### Comparing maximum atomic spin moment and maximum gap near the Fermi level in point defects in crystals that contain oxygen

The table below lists the maximum atomic spin moment and maximum gap near the Fermi level of 19 point defects in crystals that contain oxygen. All values were calculated with HSE06 in VASP. Before these calculations, the crystal structures had been relaxed with r2SCAN.

```
crystal,crystal structure,defect,max. spin moment of an atom (μB),max. gap near the Fermi level (eV)
La2MgMnO6,R-3,"Ca-doped, cell of 40 atoms",2.916,3.627
SrTiO3,cubic perovskite,"Mn-doped, cell of 40 atoms",2.883,2.701
PbTiO3,P4mm,"Mn-doped, cell of 40 atoms",2.878,2.130
NiWO4,P2/c,"W-on-Ni antisite, cell of 24 atoms",2.217,2.010
MgO,rock salt,"Pt-doped, cell of 54 atoms",1.347,3.033
Ta2O5,Pmmn,12.5% Rh,0.870,1.668
TiAl2O5,Cmcm,"Sn-doped, cell of 48 atoms",0.778,4.085
ThO2,Pnma,"Th vacancy, cell of 23 atoms",0.744,2.958
Si3GeO8,Cmmm,"Si vacancy (site 2 of 2), cell of 23 atoms",0.620,4.689
Al2O3,R-3c,"Li-doped, cell of 40 atoms",0.352,7.089
Ti2N2O,Cmc2_1,"P-doped, cell of 30 atoms",0.337,1.593
Ba2ScTaO6,P4/mmm,"Ba vacancy, cell of 29 atoms",0.318,1.465
CO2,P3_121,"B-doped, cell of 54 atoms",0.216,7.886
ZrSiO4,I4_1/a,"B-doped, cell of 60 atoms",0.208,4.788
Ag2SO3,P2_1/c,"Bi-doped, cell of 48 atoms",0.191,2.665
Zr3HfO8,P-4m2,16.7% Y,0.130,5.458
In2CdO4,spinel,"Zn-doped, cell of 56 atoms",0.120,1.895
KNbO3,Amm2,"Zr-doped, cell of 40 atoms",0.077,3.275
Tl2O,–,"Tl vacancy, sheet, cell of 35 atoms",0.061,1.194
```

Of all the crystals in the table, Ca-doped La2MgMnO6 has the largest maximum atomic spin moment, at 2.916 μB, and the Tl vacancy in Tl2O has the smallest maximum atomic spin moment, at 0.061 μB. It is natural to ask whether the maximum gap near the Fermi level and the maximum atomic spin moment are linked. For the crystals in this table, there is no clear sign that they are.